**Crystals that contain oxygen: mean nearest-neighbour distance and density**

We calculated the mean nearest-neighbour distance and density of 13 crystals that contain oxygen with PET-OMat-S. The calculations used UPET. The table gives the results. Unlike the other columns, the mean atomic mass needs no calculation. The formula gives it.

| crystal | structure | mean nearest-neighbour distance (Å) | density (g/cm³) | mean atomic mass (u) |
|---|---|---|---|---|
| ScAlSb2O6 | C2/m | 1.97 | 5.31 | 41.15 |
| TaPb2BiO6 | Pmm2 | 2.10 | 8.48 | 90.03 |
| Li2TaPO6 | P4/m | 1.89 | 5.51 | 32.18 |
| BaZrO3 | I4/mcm | 2.29 | 6.05 | 55.31 |
| MgCoO3 | cubic perovskite | 2.00 | 4.34 | 26.25 |
| LaAgO2 | P-6m2 | 2.40 | 6.29 | 69.69 |
| RbLaO2 | R-3m | 2.61 | 5.28 | 64.09 |
| HfTiGe2O8 | C2/m | 1.95 | 6.43 | 41.63 |
| BaPd3O4 | Cmmm | 2.15 | 6.30 | 65.07 |
| CrO2 | P4_2nm | 1.91 | 4.66 | 28.00 |
| CuAg2O2 | R-3m | 2.22 | 8.29 | 62.26 |
| LaTiAl2O6 | R32 | 1.97 | 5.33 | 33.67 |
| TiWSi2O8 | Pmm2 | 1.81 | 5.88 | 34.66 |

The largest mean nearest-neighbour distance in the table belongs to RbLaO2 (2.61 Å). The smallest mean nearest-neighbour distance belongs to TiWSi2O8 (1.81 Å). Mean atomic mass and mean nearest-neighbour distance mostly rise together. A higher mean atomic mass usually comes with a larger mean nearest-neighbour distance. Compare TiWSi2O8 with MgCoO3. The mean atomic mass of TiWSi2O8 is higher, at 34.66 u against 26.25 u. But its mean nearest-neighbour distance is smaller, at 1.81 Å against 2.00 Å.